The table lists formation energy, band gap and lattice parameter a for 9 crystals of space group I-4 that contain nitrogen. We compute all values with PBE in CP2K.

| crystal | formation energy (eV/atom) | band gap (eV) | a (Å) |
|---|---|---|---|
| Hf5GeN8 | -1.27 | 1.80 | 7.4200 |
| TiSiGe2N4 | -0.31 | 0.00 | 5.0057 |
| SiGe5N8 | -0.06 | 1.87 | 6.8519 |
| SiGe2PbN4 | 0.08 | 0.00 | 5.3746 |
| ZrSiGe2N4 | -0.29 | 0.00 | 5.0919 |
| HfSi4GeN8 | -0.87 | 2.36 | 6.7698 |
| Ge5SnN8 | 0.16 | 1.01 | 7.0022 |
| HfGe5N8 | -0.17 | 1.15 | 7.0466 |
| SiGe2SnN4 | 0.24 | 0.00 | 5.1949 |

Among these crystals, Hf5GeN8 shows the largest lattice parameter a (7.4200 Å), while TiSiGe2N4 shows the smallest (5.0057 Å). We see a general tendency for a larger lattice parameter a to go with a larger band gap.

HfGe5N8 and HfSi4GeN8 do not fit the tendency. With the larger lattice parameter a (7.0466 Å against 6.7698 Å), HfGe5N8 still has the smaller band gap (1.15 eV against 2.36 eV). For the 6 entries that contain silicon, the mean lattice parameter a comes to 5.7148 Å. The other entries give 7.1563 Å.